### Crystals with the Heusler structure: maximum zone-centre phonon frequency without LO shift and bulk modulus

For 13 crystals with the Heusler structure, we calculated the maximum zone-centre phonon frequency without LO shift and bulk modulus with PBEsol as implemented in the unnamed plane-wave code.

| crystal | max. phonon at Γ, no LO shift (cm⁻¹) | bulk modulus (GPa) |
|---|---|---|
| TiTaCu2 | 235.63 | 175.9 |
| AgPd2Sn | 174.00 | 155.7 |
| TiTaNb2 | 210.45 | 168.9 |
| Al2NiRh | 334.87 | 189.2 |
| LiTa2Mo | 459.56 | 173.1 |
| AlNi2Mo | 309.60 | 217.1 |
| AlGaNi2 | 310.56 | 176.2 |
| ZnFeCo2 | 274.69 | 206.3 |
| Ac2ZnSn | 114.17 | 49.1 |
| VAlFe2 | 389.23 | 239.2 |
| Ac2ZnGe | 124.31 | 51.7 |
| MnGaCo2 | 269.54 | 219.8 |
| Ac2ZnPb | 89.55 | 46.5 |

The maximum zone-centre phonon frequency without LO shift mostly increases with the bulk modulus, so a higher bulk modulus usually means a higher maximum zone-centre phonon frequency without LO shift. MnGaCo2 and LiTa2Mo run against this tendency. MnGaCo2 has the higher bulk modulus of the two (219.8 GPa against 173.1 GPa), yet its maximum zone-centre phonon frequency without LO shift is lower (269.54 cm⁻¹ against 459.56 cm⁻¹). For the 3 crystals that contain actinium, the mean maximum zone-centre phonon frequency without LO shift is 109.34 cm⁻¹. The remaining crystals average 296.81 cm⁻¹.